## Basal-plane product of resistivity and mean free path and elastic constant C33 for a set of crystals of space group P-4m2

Calculations with PBEsol in the unnamed plane-wave code provide the basal-plane product of resistivity and mean free path and elastic constant C33 of the 10 crystals of space group P-4m2 shown in the table below.

```
crystal     basal-plane product of resistivity and mean free path (×10⁻¹⁶ Ω m²)  C33 (GPa)
WSiC2                                                                     7.018        360
WGeC2                                                                     7.604        333
VWC2                                                                      8.996        328
TaSiC2                                                                    9.339        340
TaNbC2                                                                    9.926        318
In2Ag2SnSb                                                               12.440         78
In2Cu2SnSb                                                               12.905        108
In2Ni2SnSb                                                               13.567        152
Zr2GaSb3                                                                 15.761        198
Zr2AlSb3                                                                 15.928        189
```

Of the crystals listed, Zr2AlSb3 has the largest basal-plane product of resistivity and mean free path, at 15.928 ×10⁻¹⁶ Ω m², and WSiC2 the smallest basal-plane product of resistivity and mean free path, at 7.018 ×10⁻¹⁶ Ω m². The elastic constant C33 and the basal-plane product of resistivity and mean free path move in opposite directions in most cases, though not in every pair of crystals. Zr2GaSb3 departs from this tendency. Its elastic constant C33 is higher than that of In2Ag2SnSb (198 GPa against 78 GPa), yet its basal-plane product of resistivity and mean free path is larger (15.761 ×10⁻¹⁶ Ω m² against 12.440 ×10⁻¹⁶ Ω m²). A mean basal-plane product of resistivity and mean free path of 8.577 ×10⁻¹⁶ Ω m² is found for the 5 crystals that contain carbon, as against 14.120 ×10⁻¹⁶ Ω m² for the rest of the table.